We calculated the minimum direct gap, density and mean nearest-neighbour distance of 10 crystals that contain lanthanum with r2SCAN. The calculations were run in the unnamed code, and the results are collected in the table below.

```
crystal,structure,minimum direct gap (eV),density (g/cm³),mean nearest-neighbour distance (Å)
LaIn2N3,P-3m1,1.313,7.862,2.4163
LaHfNO2,Pmma,1.696,8.547,2.1520
LaTaPb2O6,Pmm2,2.362,7.908,2.0823
LaNbO4,P-4m2,2.421,6.493,2.1543
LaLuIn2O6,I-42m,2.863,7.918,2.1619
NaLaSn2O6,P4/mmm,3.076,6.240,2.1723
LaAl2BiO6,P4_2/mcm,3.497,7.647,2.0211
KLaHfO4,P4/nmm,3.980,6.343,2.1679
LaY2ScO6,P3m1,4.327,5.584,2.2538
La5YO9,Cm,4.355,6.429,2.3675
```

Among these crystals the minimum direct gap is largest for La5YO9 and smallest for LaIn2N3, with values of 4.355 eV and 1.313 eV. Broadly, the density moves against the minimum direct gap: a larger minimum direct gap mostly goes with a lower density. Compare LaLuIn2O6 with LaIn2N3: the minimum direct gap of LaLuIn2O6 is larger (2.863 eV against 1.313 eV), while its density is higher (7.918 g/cm³ against 7.862 g/cm³). This runs against the tendency. Comparing La5YO9 with NaLaSn2O6 gives one more exception: La5YO9 has a larger minimum direct gap, 4.355 eV against 3.076 eV, yet a higher density, 6.429 g/cm³ against 6.240 g/cm³.